# Calculated mean nearest-neighbour distance, Young's modulus and Poisson's ratio for crystals that contain platinum

The table below lists the mean nearest-neighbour distance, Young's modulus and Poisson's ratio of 19 crystals that contain platinum. All values were calculated with r2SCAN in VASP.

\begin{tabular}{lrrrr}
\hline
crystal & structure & mean nearest-neighbour distance (Å) & Young's modulus (GPa) & Poisson's ratio \\
\hline
PtP2 & Pa-3 & 2.252 & 322 & 0.22 \\
PtGe2 & Pnnm & 2.505 & 156 & 0.30 \\
YPt2 & cubic Laves & 2.861 & 209 & 0.30 \\
VPt2 & Immm & 2.690 & 317 & 0.31 \\
PtSi & P4/nmm & 2.414 & 228 & 0.31 \\
AlPt3 & Cu3Au type & 2.751 & 271 & 0.32 \\
AgPtW3Mo3 & Pmmm & 2.797 & 293 & 0.32 \\
PtSi & Pnma & 2.418 & 201 & 0.32 \\
PtSnS4 & P2/m & 2.422 & 90 & 0.34 \\
NbPt & R-3m & 2.840 & 214 & 0.35 \\
Ni3PtSi8 & Pm-3m & 2.359 & 129 & 0.37 \\
PtTe2 & Pa-3 & 2.739 & 79 & 0.37 \\
CdPt3 & Cu3Au type & 2.836 & 158 & 0.38 \\
PtS & rock salt & 2.510 & 111 & 0.39 \\
Pd3PtS4 & Fmmm & 2.324 & 69 & 0.40 \\
HfPt & CsCl type & 2.867 & 103 & 0.41 \\
AuPt & P4/mmm & 2.829 & 99 & 0.42 \\
Au3Pt & Cu3Au type & 2.884 & 57 & 0.45 \\
CuPtSb & half-Heusler & 2.638 & 25 & 0.47 \\
\hline
\end{tabular}

Broadly, the Poisson's ratio moves against the Young's modulus: a higher Young's modulus mostly goes with a lower Poisson's ratio. AlPt3 and PtGe2 show an exception. The Young's modulus is higher for AlPt3 (271 GPa, against 156 GPa for PtGe2), yet the Poisson's ratio of AlPt3 is higher: 0.32 against 0.30. Of the crystals listed, 3 contain sulfur. Their mean Young's modulus is 90 GPa, while that of the others is 179 GPa. The Young's modulus ranges from 25 GPa for CuPtSb to 322 GPa for PtP2.